# Density of states near the Fermi level and work function of films that contain gold

We now look at 10 films that contain gold. Their density of states near the Fermi level and work function, as given below, come from PBE calculations carried out in VASP. The crystal structures used here had been relaxed beforehand with PBEsol.

```json
[
  {"crystal": "Li3Au(110)", "crystal structure": "Fm-3m", "film": "11.0 Å", "DOS within 0.2 eV of the Fermi level (states/eV per atom)": 0.39, "work function (eV)": 3.264},
  {"crystal": "LaAl3Au(100)", "crystal structure": "I4mm", "film": "8.7 Å", "DOS within 0.2 eV of the Fermi level (states/eV per atom)": 0.65, "work function (eV)": 4.013},
  {"crystal": "AuSn2(100)", "crystal structure": "Pbca", "film": "10.4 Å", "DOS within 0.2 eV of the Fermi level (states/eV per atom)": 0.43, "work function (eV)": 4.218},
  {"crystal": "AgAu2(110)", "crystal structure": "–", "film": "9 Å, Ag at the surface", "DOS within 0.2 eV of the Fermi level (states/eV per atom)": 0.32, "work function (eV)": 4.230},
  {"crystal": "AlAgAu(11-20)", "crystal structure": "R3m", "film": "5.9 Å", "DOS within 0.2 eV of the Fermi level (states/eV per atom)": 0.30, "work function (eV)": 4.273},
  {"crystal": "InAuPdSn(11-20)", "crystal structure": "P3m1", "film": "6.3 Å", "DOS within 0.2 eV of the Fermi level (states/eV per atom)": 0.52, "work function (eV)": 4.369},
  {"crystal": "AuSb2(001)", "crystal structure": "Pa-3", "film": "13.3 Å", "DOS within 0.2 eV of the Fermi level (states/eV per atom)": 0.39, "work function (eV)": 4.382},
  {"crystal": "CuAuBi(100)", "crystal structure": "P4/nmm", "film": "8.4 Å", "DOS within 0.2 eV of the Fermi level (states/eV per atom)": 0.36, "work function (eV)": 4.526},
  {"crystal": "Ni6Cu2AuSn3(10-10)", "crystal structure": "P-3m1", "film": "7.3 Å", "DOS within 0.2 eV of the Fermi level (states/eV per atom)": 0.70, "work function (eV)": 4.605},
  {"crystal": "AuPd2P(010)", "crystal structure": "–", "film": "7 Å, Au at the surface", "DOS within 0.2 eV of the Fermi level (states/eV per atom)": 0.38, "work function (eV)": 4.974}
]
```

For this set of crystals, the work function and the density of states near the Fermi level vary without any clear link between them. For the 3 crystals that contain tin, the mean density of states near the Fermi level comes to 0.55 states/eV per atom. The remaining crystals average 0.40 states/eV per atom.